The following table presents calculated values of the maximum atomic spin moments for 9 crystals of three elements. The calculations were performed in FLEUR with WC+U. Prior to these calculations, the crystal structures were relaxed with PBE. Whereas the other quantities were calculated, the mean atomic mass is fixed by the chemical formula.

| crystal | mean atomic mass (u) | max. spin moment of an atom (μB) |
|---|---|---|
| NaNiO2 (C2/m) | 28 | 1.113 |
| Na2NiCl4 (Pbam) | 35 | 1.732 |
| MgNiO2 (C2/m) | 29 | 1.798 |
| YCrO3 (R-3c) | 38 | 2.615 |
| NaCoO2 (Pmmn) | 28 | 2.829 |
| CaMn2O4 (Fddd) | 31 | 3.573 |
| Mn2CdO4 (Fddd) | 41 | 3.613 |
| NaFeO2 (C2/m) | 28 | 4.164 |
| Na2MnCl4 (Pbam) | 35 | 4.661 |

The maximum atomic spin moment does not appear to follow the mean atomic mass in any consistent way across this set of crystals. Among these crystals, the maximum atomic spin moment is largest for Na2MnCl4 (4.661 μB) and smallest for NaNiO2 (1.113 μB). Averaged over the 3 crystals that contain nickel, the maximum atomic spin moment is 1.548 μB. For the others, the mean is 3.576 μB.